The Young's modulus and bulk modulus of crystals that contain titanium from calculation

The following table reports calculated values of the Young's modulus and bulk modulus for 13 crystals that contain titanium, obtained at the GFN1-xTB level in tblite 0.8.0.

| crystal | structure | Young's modulus (GPa) | bulk modulus (GPa) |
|---|---|---|---|
| TiSi5N8 | R-3m | 396 | 238.44 |
| TiVC2 | Imma | 322 | 246.71 |
| Ti5C2N3 | C2/m | 314 | 249.08 |
| Ti3CN2 | Cmcm | 309 | 246.97 |
| Ti2VCN2 | C2/m | 293 | 236.01 |
| Ti4CN3 | Pmmm | 291 | 241.62 |
| ZrTi7N8 | C2/m | 289 | 229.85 |
| Ti5CN4 | C2/m | 284 | 240.15 |
| TiSi8SnC10 | Pm | 279 | 195.61 |
| TiS2 | Pa-3 | 158 | 95.65 |
| TiC | P6_3/mmc | 112 | 181.47 |
| TiMoS4 | Pm | 49 | 49.94 |
| TiS2 | Fd-3m | 46 | 30.41 |

The highest bulk modulus in the set belongs to Ti5C2N3 (249.08 GPa), and the lowest to TiS2 (Fd-3m) (30.41 GPa). The data suggest that the bulk modulus is generally higher in crystals whose Young's modulus is higher. A counterexample is provided by TiSi5N8, whose Young's modulus is higher than that of Ti3CN2 (396 GPa against 309 GPa) while its bulk modulus is lower (238.44 GPa against 246.97 GPa).